## Crystals of space group Ima2: effective electron mass and band gap

We calculated the effective electron mass and band gap of 8 crystals of space group Ima2. The method was PBEsol, and the program was VASP.

```
crystal	electron mass (mₑ)	band gap (eV)
MgZn2HgSe2S2	0.11	0.9
Al3GaSbAs3	0.14	0.5
GaBSO2	0.36	1.6
Sn2SeS3	0.36	0.7
HfPbN2	0.42	2.1
ZrSnN2	0.43	1.4
RbHClF	0.46	5.1
GeO2	0.51	3.6
```

The effective electron mass of GeO2 is the largest in this set, at 0.51 mₑ. At the other end, MgZn2HgSe2S2 has an effective electron mass of 0.11 mₑ. The band gap generally increases with the effective electron mass. This holds for most, though not necessarily all, of the crystals. Al3GaSbAs3 and MgZn2HgSe2S2 run against this trend. Al3GaSbAs3 has the larger effective electron mass (0.14 mₑ against 0.11 mₑ). Yet its band gap is smaller, at 0.5 eV against 0.9 eV.

PBEsol usually underestimates band gaps compared with measurement.